### Calculated formation energy, mean nearest-neighbour distance and density of states near the Fermi level of crystals of space group P3m1 that contain carbon

We calculate the formation energy, mean nearest-neighbour distance and density of states near the Fermi level of 9 crystals of space group P3m1 that contain carbon. We use PBE and run the calculations in VASP 6.6.1. The table below shows the results. The formula fixes the mean atomic mass. The calculations do not produce it.

```
crystal	formation energy (eV/atom)	mean nearest-neighbour distance (Å)	mean atomic mass (u)	DOS within 0.2 eV of the Fermi level (states/eV per atom)
ZrHf2C2N	-1.298	2.2962	81	0.169
GePb3C2	1.156	2.3996	120	0.243
TaNb4CN4	-0.998	2.2272	62	0.309
Al2Mo2CN3	-0.272	2.1210	37	0.330
HfTi3Al2C2	-0.719	2.3313	50	0.349
Ta3NbC2N2	-0.368	2.0457	86	0.593
VGaSnC	0.451	2.1004	63	0.599
Nb2PC	-0.126	2.1668	57	0.625
TiVC	-0.549	2.0617	37	1.146
```

As a rule, a higher density of states near the Fermi level comes with a smaller mean nearest-neighbour distance. The rule is a tendency, not a law. An exception is HfTi3Al2C2 against TaNb4CN4: HfTi3Al2C2 has the higher density of states near the Fermi level of the two (0.349 states/eV per atom against 0.309 states/eV per atom), yet its mean nearest-neighbour distance of 2.3313 Å is larger than that of TaNb4CN4 (2.2272 Å). Nb2PC and Ta3NbC2N2 give one more counterexample. Here Nb2PC has the higher density of states near the Fermi level: 0.625 states/eV per atom versus 0.593 states/eV per atom. But the mean nearest-neighbour distance of Nb2PC is 2.1668 Å, and that value is larger than the 2.0457 Å of Ta3NbC2N2.